Films with (10-10) faces compared by ionisation energy, electron affinity and minimum direct gap

For 9 films with (10-10) faces, the ionisation energy, electron affinity and minimum direct gap given here were calculated with LDA, using SIESTA. The calculations start from structures that had already been relaxed at the PBE level.

| crystal | crystal structure | film | ionisation energy (eV) | electron affinity (eV) | minimum direct gap (eV) |
|---|---|---|---|---|---|
| SiC(10-10) | P6_3mc | 8.0 Å, H-capped | 5.1 | 2.45 | 2.7 |
| Rb2SnF6(10-10) | P-3m1 | 10.7 Å | 7.5 | 2.50 | 5.1 |
| MgO(10-10) | wurtzite | 5.7 Å | 5.7 | 2.77 | 3.1 |
| Sc2AlN3(10-10) | P-3m1 | 5.4 Å | 5.1 | 3.40 | 1.7 |
| ZnSe(10-10) | wurtzite | 7.0 Å | 5.9 | 3.99 | 1.9 |
| GaAs(10-10) | wurtzite | 7.0 Å | 5.1 | 4.03 | 1.2 |
| ZnS(10-10) | P6_3mc | 4.4 Å | 4.9 | 4.30 | 0.6 |
| Zn3Cd3TeSe3S2(10-10) | P31m | 18.9 Å | 5.7 | 4.47 | 1.3 |
| HgTe(10-10) | P3_221 | 15.1 Å | 5.4 | 4.49 | 0.9 |

With 5.1 eV, Rb2SnF6(10-10) shows the largest minimum direct gap of the set, while ZnS(10-10), with 0.6 eV, shows the smallest. In general, a larger electron affinity goes together with a smaller minimum direct gap in this set, although the relation is not strict. One departure from this pattern concerns Rb2SnF6(10-10) and SiC(10-10). The electron affinity of Rb2SnF6(10-10) is larger (2.50 eV against 2.45 eV), while its minimum direct gap is larger (5.1 eV against 2.7 eV).